### Computed effective electron mass and formation energy for crystals that contain barium

The table lists effective electron mass and formation energy for 9 crystals that contain barium, calculated with PBEsol in GPAW.

```
crystal,electron mass (mₑ),formation energy (eV/atom)
BaSrO4 (C2/m),1.1,-1.8944
Ba3WO6 (R-3),0.9,-2.6857
BaSrSn2O4 (P2_1),0.7,-2.0640
Ba2ZrTiO6 (Amm2),0.7,-3.2790
Ba3ZrTi2O9 (P-3m1),0.6,-3.2495
BaSrHf2O6 (P4/mmm),0.5,-3.3887
Ba4SiGe3O12 (P1),0.4,-2.4769
BaGeH2O4 (I-42d),0.4,-1.8951
BaAgTeF (P4/nmm),0.2,-1.9625
```

No clear link between formation energy and effective electron mass appears in these data. At the top of the formation energy range is BaSrO4 with -1.8944 eV/atom. At the bottom is BaSrHf2O6 with -3.3887 eV/atom.